Calculated formation energy, volume per atom, maximum zone-centre phonon frequency without LO shift and minimum optical phonon frequency of crystals that contain gold

The table below lists the formation energy, volume per atom, maximum zone-centre phonon frequency without LO shift and minimum optical phonon frequency of 9 crystals that contain gold, all calculated with PET-OMAD-S in UPET 0.3.1.

| crystal | structure | formation energy (eV/atom) | volume per atom (Å³) | max. phonon at Γ, no LO shift (cm⁻¹) | min. optical phonon at Γ (cm⁻¹) |
|---|---|---|---|---|---|
| Li4Au | R-3m | -0.1496 | 17.5 | 360.7 | 39.2 |
| GaAuS2 | I-42d | -0.3678 | 20.8 | 345.2 | -36.8 |
| Cs2InAuCl6 | P4/mmm | -1.2998 | 28.4 | 285.9 | 32.4 |
| Ga3In2AuBi6 | P3m1 | 0.1208 | 33.7 | 171.7 | 13.0 |
| InCuAu2Sb | P3m1 | -0.0276 | 19.7 | 165.3 | 43.5 |
| In3Ag12Au | Pmmm | -0.0467 | 17.4 | 161.2 | 34.4 |
| Au2Ge2Te5 | P-3m1 | -0.0717 | 24.7 | 155.0 | -29.2 |
| HfZnAu2 | Heusler | -0.4683 | 17.1 | 129.6 | 85.3 |
| AgAuI2 | P3m1 | -0.1385 | 33.0 | 126.4 | 16.9 |

Among the crystals in the table, Ga3In2AuBi6 has the largest volume per atom, at 33.7 Å³, and HfZnAu2 the smallest, at 17.1 Å³. The minimum optical phonon frequency and the volume per atom tend to move in opposite directions: most crystals with a higher minimum optical phonon frequency have a smaller volume per atom. A case that does not fit is that of AgAuI2 and GaAuS2. The minimum optical phonon frequency is 16.9 cm⁻¹ for AgAuI2 and -36.8 cm⁻¹ for GaAuS2, and the volume per atom is 33.0 Å³ and 20.8 Å³, so the crystal with the higher minimum optical phonon frequency here has the larger volume per atom. In the table of phonon frequencies, a negative value stands for an imaginary frequency. An imaginary frequency means that the structure is not stable in this form.